**Formation energy and lattice parameter a: results for crystals of space group Fm-3m that contain oxygen**

Here are the calculated formation energy and lattice parameter a of 11 crystals of space group Fm-3m that contain oxygen. Method: PBEsol, run in VASP.

```
crystal    formation energy (eV/atom)  a (Å)
Pr2TiCoO6                       −2.82   7.60
BaBiO3                          −1.89   8.73
Sr2SnPbO6                       −1.99   8.29
Sr2InPO6                        −2.41   7.70
Ba2TaInO6                       −2.81   8.28
Sr2ZrSnO6                       −2.86   8.19
SrCaHf2O6                       −3.41   8.16
AlPb2BiO6                       −1.49   7.99
CaTi2GeO6                       −2.66   7.68
TaFePb2O6                       −1.81   7.98
LaAl2BiO6                       −2.80   7.53
```

BaBiO3 has the largest lattice parameter a, at 8.73 Å. LaAl2BiO6 has the smallest lattice parameter a, at 7.53 Å. Sorted by formation energy, the crystals show no clear pattern in lattice parameter a.